**Computed density and volume per atom of selected crystals that contain platinum**

Below are the density and volume per atom of 13 crystals that contain platinum. They were calculated, not measured. The method was PBE+D3(BJ), and the program was VASP 6.6.1. The mean atomic mass was taken from the formula. The calculations do not affect it.

| crystal | structure | density (g/cm³) | volume per atom (Å³) | mean atomic mass (u) |
|---|---|---|---|---|
| PtC2 | R-3m | 11.97 | 10.13 | 73.03 |
| FePt | P4/mmm | 15.35 | 13.57 | 125.46 |
| ZnPt | P4/mmm | 15.35 | 14.09 | 130.23 |
| MnPt | P4/mmm | 14.14 | 14.68 | 125.01 |
| CePt3B | P4mm | 15.32 | 15.96 | 147.23 |
| Al2Pt | antifluorite | 8.12 | 16.97 | 83.01 |
| PtS2 | R3m | 8.41 | 17.05 | 86.40 |
| PtS2 | CdI2 type | 8.29 | 17.30 | 86.40 |
| ScPt | CsCl type | 11.47 | 17.38 | 120.02 |
| PtSe | rock salt | 12.77 | 17.82 | 137.03 |
| PtS2 | C2/m | 7.46 | 19.22 | 86.40 |
| PtSe2 | R3m | 9.81 | 19.92 | 117.67 |
| PtSe2 | R-3m | 8.89 | 21.99 | 117.67 |

The density and the mean atomic mass tend to rise together. This holds for most, though not necessarily all, entries. PtC2 does not fit this pattern when set beside PtS2 (R3m). Its density is higher, 11.97 g/cm³ against 8.41 g/cm³. Its mean atomic mass is lower, 73.03 u against 86.40 u.

The heavier atoms of PtS2 (R3m) would raise its density. Their larger volume lowers it more. The volumes per atom are 17.05 Å³ for PtS2 (R3m) and 10.13 Å³ for PtC2. This accounts for PtS2 (R3m) being the less dense crystal. The 3 crystals that contain sulfur have a mean density of 8.05 g/cm³. The others have a mean of 12.32 g/cm³.